### Crystals that contain oxygen: minimum direct gaps

Using optB86b-vdW in VASP 6.6.1, we obtained the minimum direct gaps of 9 crystals that contain oxygen. The table shows them. The structures come from an earlier relaxation with PBE. The mean atomic mass is not a calculated result. It follows from the formula.

```
crystal                 mean atomic mass (u)  minimum direct gap (eV)
TiSiO4 (Pmn2_1)                           23                    1.628
Al2O3 (R-3c)                              20                    5.856
TaBiO4 (Cmmm)                             76                    1.810
HfTi2Pb3O9 (P-3m1)                        69                    2.279
AlBiO3 (R32)                              57                    1.301
TaSbO5 (I4mm)                             55                    1.847
ZrHfSi2O8 (I-4m2)                         38                    4.995
BaSrCa2Ti4O12 (I4/mmm)                    34                    1.839
Mg4As2O9 (P-3)                            26                    1.482
```

The largest minimum direct gap in the table belongs to Al2O3 (5.856 eV). The smallest minimum direct gap belongs to AlBiO3 (1.301 eV). Here, knowing the minimum direct gap says little about the mean atomic mass. Compare TaBiO4 and BaSrCa2Ti4O12. Their minimum direct gaps, 1.810 eV and 1.839 eV, are almost equal. Their mean atomic masses, 76 u and 34 u, are clearly different.